Calculations with HSE06 in the unnamed code yield the bulk modulus and density of 10 crystals of two elements, which the table collects.

| crystal | structure | bulk modulus (GPa) | density (g/cm³) |
|---|---|---|---|
| MgS | wurtzite | 59.4 | 2.06 |
| CO2 | I-42d | 161.2 | 3.23 |
| AlN | zinc blende | 212.0 | 3.27 |
| Y2O3 | Pnma | 151.3 | 5.89 |
| Al2Ru | Cmcm | 182.7 | 6.29 |
| CoGe2 | rutile | 126.2 | 6.96 |
| GaCu7 | Fm-3m | 127.7 | 8.69 |
| GaPd | CsCl type | 144.3 | 9.95 |
| Mo3Ge | Pm-3n | 267.6 | 10.11 |
| Hf2Co | I4/mcm | 139.5 | 12.83 |

With 267.6 GPa, Mo3Ge has the highest bulk modulus of all, while the bulk modulus of MgS, 59.4 GPa, is the lowest in the table. Between density and bulk modulus, the values in the table reveal no clear connection. Although the density of GaPd (9.95 g/cm³) is close to that of Mo3Ge (10.11 g/cm³), their bulk moduli differ clearly, at 144.3 GPa and 267.6 GPa.